Band gap and ionisation energy of single layers

The band gap and ionisation energy listed here for 18 single layers are calculated values (HSE06@PBE, GPAW). Relaxation of the structures had been done earlier, with LDA.

```
crystal     band gap (eV)  ionisation energy (eV)
GeTe                0.862                     4.0
SnSe                0.974                     4.1
PbS                 2.096                     4.6
SnSb2Te4            0.717                     4.7
BiSb3Te6            1.092                     5.1
GeBi2Te2S2          0.580                     5.2
Sb2Se3              1.298                     5.4
BiSb3Se6            1.000                     5.6
PtSnSe4             1.500                     5.9
WS2                 2.559                     5.9
MoS2                2.389                     6.0
BiSb3S6             1.231                     6.1
PtSnSeS3            1.755                     6.2
ZnCd3I8             3.195                     6.6
Mg4I3Br5            5.009                     6.9
ZrHfN2Cl2           3.381                     7.3
Mg4IBr7             5.574                     7.4
ZnCd3Cl8            5.637                     8.7
```

The band gap is largest for ZnCd3Cl8 (5.637 eV) and smallest for GeBi2Te2S2 (0.580 eV). Crystals with a higher ionisation energy tend to have a larger band gap. An exception: BiSb3Se6 has a higher ionisation energy than PbS (5.6 eV against 4.6 eV), yet its band gap is smaller (1.000 eV against 2.096 eV).